Below are 19 crystals that contain germanium with their volume per atom and formation energy, each calculated with PBEsol using VASP.

| crystal | volume per atom (Å³) | formation energy (eV/atom) |
|---|---|---|
| Ni5Si3Ge2 (P2/m) | 12.005 | −0.31 |
| IrRuSiGe (P4mm) | 13.409 | −0.36 |
| Mo2SiGe3 (Pm) | 15.101 | −0.31 |
| Pt4Si3Ge (P2_1/m) | 15.222 | −0.68 |
| Pd2Si3Ge (Pn-3m) | 16.378 | −0.26 |
| ZrTa5NiGe2 (Amm2) | 16.639 | −0.33 |
| WSiGe2O8 (C2) | 16.690 | −1.88 |
| PtGeSeS (P4mm) | 17.653 | −0.10 |
| Ge2SnC (P-4m2) | 19.204 | 0.68 |
| Si5Ge (C2/m) | 20.441 | 0.01 |
| TiGeO4 (C2) | 20.608 | −2.36 |
| GeSn5C2 (R3m) | 21.694 | 0.51 |
| SiGe2 (C2/m) | 21.742 | 0.01 |
| Ge4SnSe5 (I4/mmm) | 22.597 | −0.26 |
| CaGe2 (Cmmm) | 22.769 | −0.43 |
| SiGeSn2Se4S4 (C2) | 26.780 | −0.36 |
| Ge5Sn3 (Pm) | 27.026 | 0.05 |
| GeBiAsTe4 (I-4m2) | 29.515 | 0.03 |
| Ba6GeSnO2 (Fm-3m) | 30.595 | −1.44 |

The volume per atom is largest for Ba6GeSnO2 (30.595 Å³) and smallest for Ni5Si3Ge2 (12.005 Å³). Across these entries, volume per atom and formation energy vary without a clear connection. ZrTa5NiGe2 (16.639 Å³) and WSiGe2O8 (16.690 Å³) nearly match in volume per atom. In formation energy they differ clearly, −0.33 eV/atom against −1.88 eV/atom.